Crystals of space group P-1 that contain nitrogen compared by volume per atom, formation energy and band gap

The table lists volume per atom, formation energy and band gap for 8 crystals of space group P-1 that contain nitrogen, all calculated with rVV10 in the unnamed code.

```
crystal        volume per atom (Å³)  formation energy (eV/atom)  band gap (eV)
Se3C4N5                       14.65                        0.45          0.000
Te3C4N5                       16.45                        0.51          0.000
PdH12C12N2Cl4                 11.49                       −0.26          1.169
H5C5SN3                       10.48                       −0.05          1.809
NiH12C12N2Cl4                 11.24                       −0.26          0.591
PtH12C12N2Cl4                 11.56                       −0.25          0.917
H2C9S2Br2N2                   14.24                        0.04          1.274
C4S3N5                        13.55                        0.27          0.000
```

A tendency is clear: where the volume per atom is larger, the formation energy is mostly higher too. Compare PdH12C12N2Cl4 with H5C5SN3: PdH12C12N2Cl4 has the larger volume per atom, 11.49 Å³ against 10.48 Å³, and still its formation energy (−0.26 eV/atom) is lower than that of H5C5SN3 (−0.05 eV/atom). On average, the formation energy is −0.16 eV/atom for the 5 crystals that contain hydrogen and 0.41 eV/atom for the others.